This table gives calculated values of the work function and surface energy for 10 films that contain gold. The calculations were carried out with LDA in SIESTA 5.4.2.

| crystal | crystal structure | film | work function (eV) | surface energy (J/m²) |
|---|---|---|---|---|
| AuSn4(110) | Ccce | 5.7 Å | 4.4 | 0.646 |
| AuGe2(311) | fluorite | 3.7 Å | 4.9 | 0.985 |
| CuAuSn(001) | I4/mmm | 19.2 Å | 4.7 | 1.036 |
| Ca2Au2Pb(100) | P4/mbm | 11.9 Å | 2.8 | 1.155 |
| InAgAu(11-20) | R3m | 4.7 Å | 4.7 | 1.171 |
| MgAu(110) | CsCl type | 11.5 Å | 4.1 | 1.286 |
| Y3Au2(100) | P4/mbm | 4.0 Å | 2.9 | 1.624 |
| AuPd(110) | P4/mmm | 10.0 Å | 5.7 | 1.989 |
| Zr2AuIrSn2(11-20) | R3m | 9.0 Å | 4.2 | 2.091 |
| AuPt(11-20) | WC type | 4.2 Å | 5.3 | 2.327 |

The surface energy ranges from 0.646 J/m² for AuSn4(110) to 2.327 J/m² for AuPt(11-20). The surface energy does not follow the work function in any evident way here.